The mean nearest-neighbour distance, formation energy and density of 10 crystals that contain gold were obtained from r2SCAN calculations performed with GPAW 26.7.0 and are collected in the table. Unlike the other quantities, the mean atomic mass follows from the composition alone and was not obtained from the calculations.

| crystal | mean nearest-neighbour distance (Å) | formation energy (eV/atom) | mean atomic mass (u) | density (g/cm³) |
|---|---|---|---|---|
| AuIr (CsCl type) | 2.76 | 0.6705 | 195 | 20.06 |
| SrAu5 (P6/mmm) | 2.91 | -0.4792 | 179 | 13.72 |
| MgAu3 (Cu3Au type) | 2.92 | -0.3923 | 154 | 14.56 |
| AuSn3 (Cu3Au type) | 3.26 | 0.1948 | 138 | 9.40 |
| In6Au2Sn (P-3m1) | 2.88 | -0.2004 | 134 | 8.65 |
| TiAu (P4/nmm) | 2.72 | -0.4755 | 122 | 12.00 |
| Cu3AuSn4 (P-3m1) | 2.62 | -0.0376 | 108 | 9.10 |
| Ga2CuAuSe4 (I-4) | 2.45 | -0.4796 | 89 | 6.38 |
| V3Au2TeS6 (P-62m) | 2.38 | -0.7924 | 72 | 6.84 |
| ZnAuH2 (P4/mmm) | 1.93 | 0.4936 | 66 | 8.68 |

Crystals with a higher density tend to have a higher mean atomic mass as well. Cu3AuSn4 goes against this: its density is higher than that of In6Au2Sn (9.10 g/cm³ against 8.65 g/cm³), yet its mean atomic mass is lower (108 u against 134 u). The lower density of In6Au2Sn compared with Cu3AuSn4 is obtained despite its heavier atoms. The reason is the volume per atom, which is 25.64 Å³ for In6Au2Sn and 19.67 Å³ for Cu3AuSn4. Density being mean atomic mass over volume per atom, the difference in volume decides the result.